### Bismuth-doped crystals: distance to the site's neighbours and change in volume per atom

The following table holds calculated distance to the site's neighbours and change in volume per atom for 7 bismuth-doped crystals. We run all calculations with PBEsol in the unnamed code.

| crystal | crystal structure | defect | mean distance to neighbours (Å) | change in volume (%) |
|---|---|---|---|---|
| In2SbAs | P3m1 | Bi-doped, cell of 36 atoms | 2.854 | 0.5 |
| Mg2Ge | antifluorite | Bi-doped, cell of 48 atoms | 2.904 | 1.4 |
| Sn3N4 | P31c | Bi-doped, cell of 28 atoms | 2.176 | 1.6 |
| Cd4Se3S | Cm | Bi-doped, cell of 32 atoms | 2.812 | 1.6 |
| InAg2BSe4 | I-4 | Bi-doped, cell of 32 atoms | 2.362 | 1.7 |
| CrReO4 | P-43m | Bi-doped, cell of 48 atoms | 2.381 | 3.3 |
| ScVO4 | I4_1/a | Bi-doped, cell of 24 atoms | 2.011 | 4.0 |

For change in volume per atom, the values run between 0.5 % for Bi-doped In2SbAs and 4.0 % for Bi-doped ScVO4. Most crystals that have a larger distance to the site's neighbours show a smaller change in volume per atom.

Compare Bi-doped CrReO4 with Bi-doped Sn3N4: Bi-doped CrReO4 has the larger distance to the site's neighbours, 2.381 Å against 2.176 Å, while its change in volume per atom of 3.3 % is larger than the 1.6 % of Bi-doped Sn3N4. The distance to the site's neighbours of Bi-doped InAg2BSe4 (2.362 Å) is close to that of Bi-doped CrReO4 (2.381 Å), while their changes in volume per atom differ clearly: 1.7 % against 3.3 %.